The table lists the Poisson's ratio, volume per atom and maximum zone-centre phonon frequency without LO shift of 17 crystals with the half-Heusler structure, calculated with PET-OMat-S+D3(BJ) in UPET.

| crystal | Poisson's ratio | volume per atom (Å³) | max. phonon at Γ, no LO shift (cm⁻¹) |
|---|---|---|---|
| LiAlC | 0.1363 | 9.534 | 602.2 |
| LuNiP | 0.2736 | 16.050 | 263.9 |
| HfNiSi | 0.2537 | 15.552 | 318.2 |
| NbRuP | 0.3434 | 16.276 | 282.9 |
| LiTlC | 0.2185 | 13.959 | 350.5 |
| NbRuBi | 0.3642 | 20.445 | 213.6 |
| TiPdGe | 0.3392 | 17.043 | 257.1 |
| ZrPtGe | 0.3343 | 19.339 | 212.3 |
| LiGaC | 0.1056 | 9.923 | 549.9 |
| TiPtSi | 0.3111 | 16.517 | 304.6 |
| HfPtGe | 0.3428 | 19.114 | 180.2 |
| NbRuAs | 0.3447 | 17.266 | 252.1 |
| LiInC | 0.1958 | 12.832 | 391.9 |
| LiZnN | 0.2071 | 9.521 | 483.8 |
| ZrPtSi | 0.3193 | 18.606 | 270.1 |
| HfPtSi | 0.3098 | 18.357 | 269.2 |
| TiCoAs | 0.2779 | 14.164 | 295.5 |

Crystals with a higher maximum zone-centre phonon frequency without LO shift mostly have a lower Poisson's ratio. NbRuP and LuNiP run against this: NbRuP has the higher maximum zone-centre phonon frequency without LO shift (282.9 cm⁻¹ against 263.9 cm⁻¹), yet its Poisson's ratio is higher (0.3434 against 0.2736).